**Results for point defects in crystals that contain tungsten: change in volume per atom and distance to the site's neighbours**

Using VASP, the change in volume per atom and distance to the site's neighbours of 11 point defects in crystals that contain tungsten were calculated with PBEsol. The results are tabulated below.

```
crystal  crystal structure                                           defect  change in volume (%)  mean distance to neighbours (Å)
NbAl10W               P312                       Hg-doped, cell of 48 atoms                   1.1                           2.8739
Al5W3                 Pmmm                                           10% Cd                   2.8                           2.8396
WSi2                I4/mmm                                           10% Ga                   1.1                           2.6441
WMo2Si6               C222                       Re-doped, cell of 36 atoms                  −0.1                           2.6130
TaWO4                 Cmmm                                         12.5% Br                  11.3                           2.4658
W3MoB8                P3m1                                         8.33% Zr                   1.0                           2.3885
TaWMoN3               P3m1                       Nb-doped, cell of 24 atoms                   0.0                           2.2093
RuWO4                 Cmmm                                          6.25% P                   4.3                           2.2004
HfWO4                 Cmmm                       Sn-doped, cell of 24 atoms                   2.1                           2.1695
CrWN2                 Pmm2  25% Nb, −1.6% biaxial strain in the (001) plane                   0.4                           2.1306
WO3                   Cmcm                                         12.5% Nb                   0.8                           1.9727
```

No consistent tendency links the change in volume per atom to the distance to the site's neighbours among the listed crystals.